For 9 crystals that contain germanium, the formation energy, density and volume per atom were calculated with PBEsol, using Quantum ESPRESSO, and the results are collected in the following table.

```json
[
  {"crystal": "ZrSiGe2O8 (C2)", "formation energy (eV/atom)": -2.33, "density (g/cm³)": 3.225, "volume per atom (Å³)": 16.84},
  {"crystal": "Cs5RbAu2Ge8 (Pm)", "formation energy (eV/atom)": -0.29, "density (g/cm³)": 5.182, "volume per atom (Å³)": 34.55},
  {"crystal": "Co3Ge2SeS (R3m)", "formation energy (eV/atom)": -0.25, "density (g/cm³)": 7.510, "volume per atom (Å³)": 13.68},
  {"crystal": "Ba6SiGeO10 (I-42m)", "formation energy (eV/atom)": -2.77, "density (g/cm³)": 5.981, "volume per atom (Å³)": 16.73},
  {"crystal": "Ti4Ni7Ge6 (Im-3m)", "formation energy (eV/atom)": -0.57, "density (g/cm³)": 7.776, "volume per atom (Å³)": 13.04},
  {"crystal": "SrAlGeH (P3m1)", "formation energy (eV/atom)": -0.55, "density (g/cm³)": 4.174, "volume per atom (Å³)": 18.72},
  {"crystal": "Ni8Si7Ge (Pm)", "formation energy (eV/atom)": -0.54, "density (g/cm³)": 6.404, "volume per atom (Å³)": 11.97},
  {"crystal": "Y2MgGe2 (P4/mbm)", "formation energy (eV/atom)": -0.86, "density (g/cm³)": 5.310, "volume per atom (Å³)": 21.73},
  {"crystal": "Ru8Ge2BP (I4mm)", "formation energy (eV/atom)": 0.02, "density (g/cm³)": 10.263, "volume per atom (Å³)": 13.42}
]
```

A tendency can be seen in the table: a larger volume per atom mostly comes with a lower density. Cs5RbAu2Ge8 and ZrSiGe2O8 form an exception: with volume per atom values of 34.55 Å³ and 16.84 Å³, the density of Cs5RbAu2Ge8 (5.182 g/cm³) is higher than that of ZrSiGe2O8 (3.225 g/cm³).

The higher density of Cs5RbAu2Ge8 despite its larger volume per atom is explained by its higher mean atomic mass, 107.81 u compared with 32.71 u for ZrSiGe2O8. Ru8Ge2BP shows the highest density in the table (10.263 g/cm³), while the lowest belongs to ZrSiGe2O8 (3.225 g/cm³).